**Data brief: band gap, surface energy, ionisation energy and mean nearest-neighbour distance of films that contain rubidium**

This brief covers 10 films that contain rubidium. For each, it gives band gap, surface energy, ionisation energy and mean nearest-neighbour distance. The values come from PBEsol calculations run in Quantum ESPRESSO.

| crystal | crystal structure | film | band gap (eV) | surface energy (J/m²) | ionisation energy (eV) | mean nearest-neighbour distance (Å) |
|---|---|---|---|---|---|---|
| RbLiF2(001) | C2/c | 11.6 Å | 5.214 | 0.401 | 6.072 | 2.0408 |
| RbNaF2(110) | P4/mmm | 7.9 Å | 4.530 | 0.058 | 5.561 | 2.4480 |
| Rb2ICl(110) | P4/mmm | 14.6 Å | 3.498 | 0.137 | 5.113 | 3.4346 |
| RbAuO2(100) | Cmcm | 7.1 Å | 0.798 | 0.206 | 3.741 | 2.1767 |
| RbAuTe(001) | Pmma | 7.2 Å | 1.172 | 0.101 | 3.636 | 2.9523 |
| Rb2Se(111) | antifluorite | 9.2 Å | 1.785 | 0.153 | 3.102 | 3.4378 |
| Rb2S(010) | Pnma | 7.6 Å | 1.434 | 0.273 | 2.840 | 3.1080 |
| Rb3Sb(0001) | P6_3/mmc | 16.7 Å | 0.231 | 0.175 | 2.117 | 3.6709 |
| CsRb3CuIrC4(11-20) | P3m1 | 10.9 Å | 0.660 | 0.300 | 1.926 | 2.0821 |
| Rb2PdC2(11-20) | P-3m1 | 5.3 Å | 1.018 | 0.232 | 1.626 | 2.0605 |

The highest ionisation energy belongs to RbLiF2(001), at 6.072 eV. The lowest belongs to Rb2PdC2(11-20), at 1.626 eV. The trend is positive. A higher ionisation energy usually comes with a larger band gap. Not every pair fits. For RbAuO2(100), the ionisation energy is 3.741 eV, higher than the 2.840 eV of Rb2S(010). Its band gap of 0.798 eV is smaller than the 1.434 eV of Rb2S(010).